**Films that contain zinc and their calculated electron affinity, band gap and ionisation energy**

For 9 films that contain zinc, the electron affinity, band gap and ionisation energy listed here were obtained from calculations with HSE06@PBE, carried out in GPAW. All structures used here were first relaxed with PBEsol.

```
crystal           crystal structure    film  electron affinity (eV)  band gap (eV)  ionisation energy (eV)
Zn4TeSe2S(11-20)               P3m1  10.0 Å                     3.3           2.54                     5.9
ZnTe(10-10)                  P6_3mc   3.7 Å                     3.1           2.87                     5.9
ZnPbS2(010)                      Cm   3.7 Å                     2.7           3.51                     6.2
ZnO(001)                  rock salt  12.8 Å                     4.0           2.55                     6.5
ZnHgS2(11-20)                   R3m   4.0 Å                     3.7           2.88                     6.6
MgZn3S4(11-20)                 P3m1   9.6 Å                     3.0           3.93                     7.0
ZnS(11-20)                 wurtzite   7.6 Å                     3.1           3.94                     7.0
MgZnO2(11-20)                  P3m1   6.5 Å                     3.3           4.00                     7.3
ZnF2(110)                    rutile   6.7 Å                     4.6           5.83                    10.5
```

Crystals with a larger band gap tend, on the whole, to have a higher ionisation energy as well. An exception is found in ZnTe(10-10) and ZnO(001). The band gap of ZnTe(10-10) is larger (2.87 eV against 2.55 eV), but its ionisation energy, at 5.9 eV, is lower than that of ZnO(001), at 6.5 eV. The values of band gap lie between 2.54 eV, found for Zn4TeSe2S(11-20), and 5.83 eV, found for ZnF2(110).